Below are calculated density and lattice parameter a for 8 crystals of space group P4/nmm that contain selenium. The values come from PBEsol calculations run in the unnamed code.

| crystal | density (g/cm³) | a (Å) |
|---|---|---|
| KLiSe | 2.913 | 4.4544 |
| In2SeS | 6.103 | 4.0460 |
| Pb2SeS | 8.051 | 4.2443 |
| ThPSe | 8.448 | 4.0150 |
| ThAsSe | 9.139 | 4.0757 |
| ThSbSe | 9.284 | 4.2310 |
| HfGeSe | 9.975 | 3.6745 |
| ThBiSe | 10.600 | 4.3234 |

Of all entries, the lattice parameter a is largest for KLiSe, at 4.4544 Å, and smallest for HfGeSe, at 3.6745 Å. No systematic dependence of the density on the lattice parameter a is apparent. ThPSe 4.0150 Å, ThAsSe 4.0757 Å, ThSbSe 4.2310 Å, ThBiSe 4.3234 Å: with one element moving down its group, the lattice parameter a grows at every step.